Calculations with PBE0 in VASP 6.6.1 gave band gaps for 14 crystals that contain cadmium. The table collects the results. The crystal structures had been relaxed beforehand with PBE. The mean atomic mass is not a calculated result. It follows from the formula.

```
crystal	band gap (eV)	mean atomic mass (u)
MnCdTe2 (Pmmm)	0.0	105.64
Cd2TeSe (P3m1)	1.6	107.85
MgCd3Te2S2 (P3m1)	1.7	85.11
ZnCd3O4 (P-43m)	1.9	58.33
ZnCdTe2 (P3m1)	2.1	108.25
Zn3CdTe4 (P3m1)	2.3	102.37
Mg2Cd2TeSe3 (P3m1)	2.5	79.74
MgCd3Se2S2 (P3m1)	2.6	72.95
MgZn2CdSe4 (Pm)	2.8	72.92
CdS (wurtzite)	2.9	72.23
Mg3CdTe3S (Pmm2)	2.9	75.02
Mg2ZnCdO4 (R3m)	3.6	36.30
V2CdP4O14 (P-1)	3.8	26.77
ZnCdP2O7 (C2)	5.8	31.98
```

At 5.8 eV, ZnCdP2O7 has the largest band gap in the table. At the other end stands MnCdTe2, with 0.0 eV. The table shows a tendency. As the mean atomic mass grows, the band gap mostly falls. The tendency fails for Mg3CdTe3S and ZnCd3O4. The mean atomic mass is 75.02 u for Mg3CdTe3S and 58.33 u for ZnCd3O4. The band gap is 2.9 eV for Mg3CdTe3S and 1.9 eV for ZnCd3O4, so that of Mg3CdTe3S is larger. The mean band gap is 3.8 eV for crystals that contain oxygen. There are 4 of them. The remaining crystals average 2.1 eV.